## Results for crystals of space group P2_1/m: calculated shear modulus and maximum zone-centre phonon frequency without LO shift

The 16 crystals of space group P2_1/m considered here were each calculated with PET-OMAD-S, using UPET, and their shear modulus and maximum zone-centre phonon frequency without LO shift are collected in the table.

| crystal | shear modulus (GPa) | max. phonon at Γ, no LO shift (cm⁻¹) |
|---|---|---|
| ScGaInN3 | 101.1 | 628.03 |
| Ti2SiC | 94.1 | 655.70 |
| Zr2SiGe | 79.6 | 382.74 |
| TiPtSi2 | 70.5 | 385.44 |
| Nb4CN | 64.5 | 657.99 |
| PdPtSi2 | 63.1 | 391.93 |
| Si2SnN4 | 62.3 | 998.05 |
| NbMo | 59.7 | 240.44 |
| Pt2SiGe | 56.9 | 379.63 |
| TaNbSe3 | 43.3 | 299.51 |
| Cu2AgSn | 30.1 | 193.41 |
| Al6Se7 | 29.9 | 422.74 |
| CuAg2Sn | 27.7 | 182.05 |
| TaNb | 22.9 | 184.45 |
| In6Se7 | 16.9 | 212.63 |
| InBiS2 | 15.5 | 321.45 |

The shear modulus ranges from 15.5 GPa for InBiS2 to 101.1 GPa for ScGaInN3. The data suggest a general tendency: where the shear modulus is higher, the maximum zone-centre phonon frequency without LO shift is usually higher too. An exception is Zr2SiGe. Its shear modulus (79.6 GPa) is higher than that of Si2SnN4 (62.3 GPa), yet its maximum zone-centre phonon frequency without LO shift, 382.74 cm⁻¹, is lower than the 998.05 cm⁻¹ of Si2SnN4. Crystals that contain silicon, 6 in number, show a mean shear modulus of 71.1 GPa, while the others show 41.2 GPa. With shear modulus values of 63.1 GPa and 62.3 GPa, PdPtSi2 and Si2SnN4 are almost indistinguishable in this respect, whereas their maximum zone-centre phonon frequency without LO shift values, 391.93 cm⁻¹ and 998.05 cm⁻¹, are clearly distinct.